Crystals of four elements: formation energy, band gap and density

For 9 crystals of four elements I have put together the formation energy, band gap and density below. None of these numbers are measured. They come from r2SCAN calculations run in VASP. I should add that the mean atomic mass was not calculated in the runs. You get it from the formula alone.

| crystal | formation energy (eV/atom) | band gap (eV) | density (g/cm³) | mean atomic mass (u) |
|---|---|---|---|---|
| Mg2AlGaAu4 (P-3m1) | -0.495 | 0.0 | 10.801 | 116.65 |
| Zr2V2C3N (R-3m) | -0.841 | 0.0 | 6.386 | 41.80 |
| AlFe2Co4Ge (P4/nmm) | -0.344 | 0.0 | 8.111 | 55.88 |
| ScTaGa2Ag2 (Pmc2_1) | -0.203 | 0.0 | 9.287 | 96.85 |
| In5Ag4AuSn2 (Cm) | 0.011 | 0.0 | 8.896 | 120.00 |
| Ca12Si3SnO4 (Im-3m) | -1.682 | 0.2 | 2.920 | 37.39 |
| CaCu2GeTe4 (I-4) | -0.418 | 0.2 | 5.060 | 93.77 |
| ZrHfSi2O8 (Pmmm) | -3.041 | 2.5 | 6.015 | 37.82 |
| CsKAl2F8 (P-4m2) | -3.528 | 7.5 | 2.982 | 31.50 |

Mg2AlGaAu4 has the highest density in the table, at 10.801 g/cm³. The lowest density belongs to Ca12Si3SnO4, at 2.920 g/cm³. On the whole, the mean atomic mass goes up with the density: where the density is higher, the mean atomic mass is mostly higher too. The tendency does not hold for Zr2V2C3N and CaCu2GeTe4. Although Zr2V2C3N has a higher density (6.386 g/cm³ against 5.060 g/cm³), its mean atomic mass (41.80 u) is lower than that of CaCu2GeTe4 (93.77 u). CaCu2GeTe4 has the heavier atoms, yet it is the less dense of the two. That is because its volume per atom is larger: 30.8 Å³ for CaCu2GeTe4 compared with 10.9 Å³ for Zr2V2C3N. Since density is mean atomic mass divided by volume per atom, this is enough to account for it.